The following table contains calculated values of mean nearest-neighbour distance, density and density of states near the Fermi level for 12 crystals that contain ruthenium. The calculations were carried out in SIESTA with WC. The mean atomic mass is not calculated in the same way as the other columns. It is obtained from the formula alone.

```
crystal     structure  mean atomic mass (u)  mean nearest-neighbour distance (Å)  density (g/cm³)  DOS within 0.2 eV of the Fermi level (states/eV per atom)
HfRu2W           Pmmm                141.12                                 2.72             14.9                                                      1.020
AlAgPtRu2        I4mm                106.41                                 2.62             12.2                                                      1.165
RhRu4          I4/mmm                101.44                                 2.65             12.4                                                      1.056
ZrRu        CsCl type                 96.15                                 2.81              9.4                                                      0.301
NiCuRu2          Pmmm                 81.09                                 2.54             10.9                                                      1.130
CoNiRu2          P2/m                 79.94                                 2.51             10.7                                                      1.653
NiRu           P4/mmm                 79.88                                 2.57             11.1                                                      1.364
TiRu        CsCl type                 74.47                                 2.65              8.7                                                      0.254
RuBiO3            R3c                 71.61                                 2.11             10.0                                                      0.638
TaRuGePbO6      F-43m                 65.78                                 2.14              8.8                                                      0.363
Ba2LiRuO6       Fm-3m                 47.87                                 2.11              6.2                                                      0.542
Sc2FeRuO6          R3                 34.28                                 2.00              5.3                                                      0.514
```

- In general, the mean nearest-neighbour distance tends to be larger where the mean atomic mass is higher. This is a tendency, not a strict rule.
- Not all crystals follow the trend, as NiCuRu2 and TiRu show. The mean atomic mass is higher for NiCuRu2 (81.09 u versus 74.47 u), but the mean nearest-neighbour distance of NiCuRu2, 2.54 Å, is smaller than that of TiRu, 2.65 Å.
- The largest mean nearest-neighbour distance in the table is found for ZrRu (2.81 Å), and the smallest mean nearest-neighbour distance for Sc2FeRuO6 (2.00 Å).